Volume per atom, density and formation energy of crystals that contain arsenic

Below are 8 crystals that contain arsenic with their volume per atom, density and formation energy, calculated with SevenNet-0 using SevenNet.

```
crystal            volume per atom (Å³)  density (g/cm³)  formation energy (eV/atom)
NiPtAsI (P3m1)                    19.82             9.54                     −0.0764
Ga2BAs3 (P3m1)                    19.92             5.21                     −0.0804
Ga8Sb3As2P3 (Pm)                  24.49             4.94                     −0.2624
ScTaGa2As2 (F222)                 17.16             8.31                     −0.4236
Ta2AsP (Cm)                       16.86            11.52                     −0.6895
TaNbAsP (Pmm2)                    17.02             9.26                     −0.7363
Al4AsN3 (P-43m)                   13.52             3.45                     −0.7754
NbAsO4 (Pnna)                     14.29             4.49                     −1.9677
```

As a rule, a larger volume per atom comes with a higher formation energy here, with some exceptions. Compare Ga8Sb3As2P3 and NiPtAsI. The volume per atom is 24.49 Å³ for Ga8Sb3As2P3 and 19.82 Å³ for NiPtAsI, so Ga8Sb3As2P3 has the larger volume per atom. Still, its formation energy of −0.2624 eV/atom is lower than the −0.0764 eV/atom of NiPtAsI. The volume per atom is largest for Ga8Sb3As2P3 (24.49 Å³) and smallest for Al4AsN3 (13.52 Å³). Crystals that contain gallium (3 of them) average 20.52 Å³ in volume per atom, against 16.30 Å³ for the remainder.